## Comparing crystals that contain vanadium by minimum optical phonon frequency, mean nearest-neighbour distance and maximum zone-centre phonon frequency without LO shift

In this example, MACE and MACE-MPA-0 were used to calculate the minimum optical phonon frequency, mean nearest-neighbour distance and maximum zone-centre phonon frequency without LO shift for 10 crystals that contain vanadium, and the results are collected in the table below. Only the mean atomic mass is not calculated here. It is simply derived from the formula of each crystal.

| crystal | min. optical phonon at Γ (cm⁻¹) | mean nearest-neighbour distance (Å) | max. phonon at Γ, no LO shift (cm⁻¹) | mean atomic mass (u) |
|---|---|---|---|---|
| TaVN2 (Amm2) | 92 | 2.1310 | 511.3 | 65.0 |
| Zr2VN3 (I4/mmm) | 113 | 2.1757 | 573.7 | 45.9 |
| YScV2O6 (P-3m1) | 83 | 2.0467 | 582.3 | 33.2 |
| VMo3N4 (P-3m1) | 113 | 2.1457 | 600.9 | 49.4 |
| Ti2V2CN (Pm) | 82 | 2.0190 | 618.8 | 37.3 |
| Nb2V2MoC5 (R-3m) | -54 | 2.1536 | 628.7 | 44.4 |
| VW4C5 (P-6m2) | 80 | 2.1706 | 659.3 | 84.6 |
| TiNbV2O8 (Cmmm) | -353 | 1.9853 | 674.4 | 30.9 |
| NbV2MoO8 (Pmmm) | -210 | 1.9963 | 715.8 | 34.9 |
| HfV3O8 (C2/m) | -127 | 1.9414 | 770.0 | 38.3 |

- The largest mean nearest-neighbour distance belongs to Zr2VN3, at 2.1757 Å. At the other end sits HfV3O8, whose mean nearest-neighbour distance of 1.9414 Å is the smallest in the table.
- One trend stands out: when the mean atomic mass is higher, the mean nearest-neighbour distance is in most cases larger too.
- Exceptions do occur, such as HfV3O8 compared with YScV2O6. With 38.3 u against 33.2 u, HfV3O8 has the higher mean atomic mass, but its mean nearest-neighbour distance (1.9414 Å) is smaller than that of YScV2O6 (2.0467 Å).

Here is a simple rule for reading the table: a negative phonon frequency is really an imaginary one. If such a value appears, the structure is not stable in this form.